Here are 6 point defects in crystals that contain silicon, with their maximum atomic spin moment and gap between filled and empty levels as calculated with LDA using SIESTA. Before these calculations, the crystal structures had been relaxed with HSE06.

```
crystal   crystal structure                                    defect  max. spin moment of an atom (μB)  gap between filled and empty levels (eV)
Si2N2O               Cmc2_1                Ir-doped, cell of 60 atoms                               0.5                                     0.415
SiN2                   Pa-3                Co-doped, cell of 48 atoms                               0.6                                     0.136
Si3N4                  P31c  far pair of Re dopants, cell of 28 atoms                               0.7                                     0.000
CdSiSnO5               C2/c              Si vacancy, cell of 47 atoms                               0.5                                     0.046
HfSiO4             I4_1/amd                Ir-doped, cell of 48 atoms                               0.6                                     0.164
SiO2               P4_12_12                                   12.5% C                               1.7                                     1.410
```

In this table, maximum atomic spin moment and gap between filled and empty levels show no clear relation to each other.